Mean nearest-neighbour distance, shear modulus and elastic constant C11 of crystals that contain gallium

The following table gives calculated mean nearest-neighbour distance, shear modulus and elastic constant C11 for 12 crystals that contain gallium. The calculations used PET-OMat-S and were carried out with UPET 0.3.1.

| crystal | structure | mean nearest-neighbour distance (Å) | shear modulus (GPa) | C11 (GPa) |
|---|---|---|---|---|
| AlGa5SbP5 | P3m1 | 2.407 | 41 | 123.09 |
| TaNbGaCo3 | P-6m2 | 2.496 | 85 | 331.23 |
| Ga3In2N5 | R3m | 2.015 | 77 | 254.84 |
| YSc3GaN5 | R3m | 2.262 | 89 | 346.56 |
| AlGaIn4Sb6 | P3m1 | 2.782 | 18 | 64.94 |
| NaLiGaH2 | I4mm | 1.914 | 18 | 63.92 |
| GaIn5N6 | P-6m2 | 2.161 | 55 | 209.10 |
| AlGa4P5 | I-4 | 2.382 | 49 | 132.75 |
| Al6GaSb7 | I-4m2 | 2.696 | 28 | 91.55 |
| GaAgHg2S4 | I-42m | 2.420 | 18 | 68.23 |
| Ga3InC3 | P-6m2 | 2.045 | 49 | 217.01 |
| AlGa5Sb3P3 | R3 | 2.471 | 30 | 97.34 |

Across the table, the shear modulus mostly rises with the elastic constant C11, though not in every case. The tendency does not hold for Ga3InC3 and GaIn5N6. Although the elastic constant C11 of Ga3InC3 is higher (217.01 GPa compared with 209.10 GPa), its shear modulus, 49 GPa, is lower than that of GaIn5N6, 55 GPa.

Separating the 3 crystals that contain nitrogen from the others gives mean values of the elastic constant C11 of 270.17 GPa and 132.23 GPa, respectively. Values of the elastic constant C11 lie between 63.92 GPa, for NaLiGaH2, and 346.56 GPa, for YSc3GaN5.